I ran LDA calculations in GPAW for 18 crystals that contain indium, and the table gives the resulting minimum direct gaps. These values refer to structures relaxed beforehand with r2SCAN. For clarity, the mean atomic mass is derived from the formula and is not a calculated result.

```
crystal	mean atomic mass (u)	minimum direct gap (eV)
LiInSe2 (I4_1/amd)	70	0.938
GaInP2 (R3m)	62	0.529
Al3Ga2InAs6 (Pm)	65	0.690
Al2Ga3InAs6 (P3m1)	69	0.179
AlIn3Cu4O8 (P2/m)	47	0.612
TaNbIn2O8 (P2)	53	3.450
Ga2InN3 (P6_3mc)	49	0.623
In4TeSe2S (Cm)	97	0.533
Sc2In2As3F3 (C2)	60	0.238
ScAl2InS6 (Cm)	41	1.362
Al2GaInP4 (Pm)	45	1.377
Al2InSb3 (I-4m2)	89	0.574
NbInO4 (I-4m2)	45	2.370
InTlTe2 (I4/mcm)	144	0.589
Sc2AlIn3N6 (Pm)	45	1.695
Mg2In2CdSiO8 (Cm)	39	1.462
Ga5InP6 (Cm)	54	1.151
Al2InSb2As (Cm)	81	0.377
```

On the whole, the minimum direct gap runs against the mean atomic mass: where the mean atomic mass is higher, the minimum direct gap is usually smaller. Compare TaNbIn2O8 with ScAl2InS6. The mean atomic mass is 53 u for TaNbIn2O8 and 41 u for ScAl2InS6, so it is higher for TaNbIn2O8, yet the minimum direct gap of TaNbIn2O8, 3.450 eV, is larger than the 1.362 eV of ScAl2InS6. A comparison of InTlTe2 with Al2Ga3InAs6 also runs against the trend. With 144 u against 69 u, InTlTe2 has the higher mean atomic mass, but its minimum direct gap of 0.589 eV is larger than that of Al2Ga3InAs6, which is 0.179 eV. The minimum direct gap ranges from 0.179 eV for Al2Ga3InAs6 to 3.450 eV for TaNbIn2O8. Some of the crystals considered exist only on paper, and calculations of this type do not indicate which of them can be made.